Results for films with (10-10) faces: electron affinity, ionisation energy, surface energy and band gap

The table below gives the electron affinity, ionisation energy, surface energy and band gap of 8 films with (10-10) faces, as calculated with PBEsol in Quantum ESPRESSO.

| crystal | crystal structure | film | electron affinity (eV) | ionisation energy (eV) | surface energy (J/m²) | band gap (eV) |
|---|---|---|---|---|---|---|
| AlSb(10-10) | wurtzite | 3.8 Å | 3.42 | 5.2 | 0.501 | 1.8 |
| InAs(10-10) | wurtzite | 3.7 Å | 3.71 | 5.1 | 0.421 | 1.4 |
| GaP(10-10) | wurtzite | 6.6 Å | 3.90 | 5.3 | 0.738 | 1.4 |
| Ga3As2P(10-10) | P6_3mc | 10.2 Å | 3.98 | 4.9 | 0.628 | 0.9 |
| AlGaCu2O4(10-10) | P-3m1 | 10.1 Å | 4.04 | 5.0 | 0.897 | 1.0 |
| HgTe(10-10) | P3_121 | 10.4 Å | 4.52 | 4.9 | 0.285 | 0.3 |
| CdS(10-10) | wurtzite | 10.7 Å | 4.52 | 5.9 | 0.388 | 1.4 |
| InN(10-10) | wurtzite | 9.2 Å | 4.86 | 5.2 | 1.342 | 0.3 |

A tendency can be seen for the band gap to be smaller where the electron affinity is larger. This does not hold for CdS(10-10) and Ga3As2P(10-10). The electron affinity of CdS(10-10) is larger (4.52 eV against 3.98 eV), but its band gap is larger, at 1.4 eV against 0.9 eV. The electron affinity ranges from 3.42 eV for AlSb(10-10) to 4.86 eV for InN(10-10).